### Crystals of space group I-42m and their band gaps

This table covers band gaps for 8 crystals of space group I-42m. The numbers come from calculations. They were run in VASP 6.6.1 with mBJ. The structures came from an earlier relaxation. That relaxation used HSE06. One column is not computed: the mean atomic mass. It is taken from the formula.

```
crystal     band gap (eV)  mean atomic mass (u)
Zr3TiO8              4.38                 37.46
Mg2InAgS4            2.83                 49.94
Zn2GaAgS4            2.82                 54.57
GaCd2AgS4            2.28                 66.33
GaCd2AuS4            1.49                 77.47
MgAg2SnSe4           0.97                 84.33
CdCu2SiTe4           0.96                 97.25
Cu2HgSiTe4           0.49                108.27
```

The order by mean atomic mass is the order by band gap turned around, with no exception.